This table gives calculated work function and density of states near the Fermi level for 10 films that contain silicon. The calculations used vdW-DF-C09 and were run in SIESTA. Relaxation of the structures was done separately, with PBE.

| crystal | crystal structure | film | work function (eV) | DOS within 0.2 eV of the Fermi level (states/eV per atom) |
|---|---|---|---|---|
| MoSi3C4(11-20) | P3m1 | 4.7 Å | 4.84 | 0.30 |
| NiIrSi2(100) | Pmn2_1 | 5.2 Å | 4.77 | 0.44 |
| CoNiSi2(100) | Pmn2_1 | 7.9 Å | 4.53 | 0.48 |
| NiSi(001) | Pnma | 14.0 Å | 4.40 | 0.40 |
| Ta2NbSi6(001) | C222 | 6.6 Å | 4.22 | 0.85 |
| ZrHfSi4(100) | Pmma | 5.5 Å | 4.22 | 0.48 |
| TiSiGe(010) | Imm2 | 5.2 Å | 4.13 | 0.76 |
| ScVSi4(110) | F222 | 4.2 Å | 3.88 | 0.58 |
| TiSi(100) | Pnma | 9.8 Å | 2.86 | 0.56 |
| LaCoSi(100) | P4/nmm | 8.1 Å | 2.76 | 0.60 |

Of all entries, MoSi3C4(11-20) has the largest work function (4.84 eV) and LaCoSi(100) the smallest work function (2.76 eV). As a rule, a higher density of states near the Fermi level comes with a smaller work function here, with some exceptions. The tendency does not hold for Ta2NbSi6(001) and TiSi(100). With 0.85 states/eV per atom, Ta2NbSi6(001) has a higher density of states near the Fermi level than TiSi(100) (0.56 states/eV per atom), while its work function, 4.22 eV, is larger than that of TiSi(100) (2.86 eV). In the table, 3 crystals contain nickel. Their mean work function is 4.57 eV, compared with 3.84 eV for the rest.